Below are 13 crystals of three elements. Their volume per atom, density and effective hole mass were calculated with r2SCAN. The program was VASP.

```json
[
  {"crystal": "Si4GeSn", "structure": "C222_1", "volume per atom (Å³)": 22.66, "density (g/cm³)": 3.71, "hole mass (mₑ)": 0.2},
  {"crystal": "ZnSnN2", "structure": "Pna2_1", "volume per atom (Å³)": 13.51, "density (g/cm³)": 6.52, "hole mass (mₑ)": 0.2},
  {"crystal": "B2SbAs", "structure": "Cm", "volume per atom (Å³)": 15.88, "density (g/cm³)": 5.71, "hole mass (mₑ)": 0.3},
  {"crystal": "Al2SbP", "structure": "P3m1", "volume per atom (Å³)": 24.72, "density (g/cm³)": 3.47, "hole mass (mₑ)": 0.3},
  {"crystal": "Cd4HgS5", "structure": "R3m", "volume per atom (Å³)": 25.59, "density (g/cm³)": 5.26, "hole mass (mₑ)": 0.3},
  {"crystal": "Cu3AgO2", "structure": "Cmce", "volume per atom (Å³)": 14.21, "density (g/cm³)": 6.44, "hole mass (mₑ)": 0.5},
  {"crystal": "Si4PbC5", "structure": "Cm", "volume per atom (Å³)": 11.60, "density (g/cm³)": 5.43, "hole mass (mₑ)": 0.6},
  {"crystal": "ZnCS3", "structure": "R-3c", "volume per atom (Å³)": 17.24, "density (g/cm³)": 3.34, "hole mass (mₑ)": 0.8},
  {"crystal": "Li2GeSe3", "structure": "Imm2", "volume per atom (Å³)": 23.52, "density (g/cm³)": 3.81, "hole mass (mₑ)": 0.9},
  {"crystal": "Ca4As2Se", "structure": "P-6m2", "volume per atom (Å³)": 37.02, "density (g/cm³)": 2.49, "hole mass (mₑ)": 1.0},
  {"crystal": "Y7InO12", "structure": "Pm", "volume per atom (Å³)": 13.59, "density (g/cm³)": 5.68, "hole mass (mₑ)": 1.3},
  {"crystal": "ScInO3", "structure": "R32", "volume per atom (Å³)": 12.33, "density (g/cm³)": 5.59, "hole mass (mₑ)": 1.4},
  {"crystal": "Sr3As2O8", "structure": "R-3m", "volume per atom (Å³)": 14.01, "density (g/cm³)": 4.93, "hole mass (mₑ)": 2.2}
]
```

Split the table into two groups. The 4 crystals that contain oxygen have a mean effective hole mass of 1.4 mₑ. The rest have a mean of 0.5 mₑ. In this table the effective hole mass and the volume per atom show no clear relation.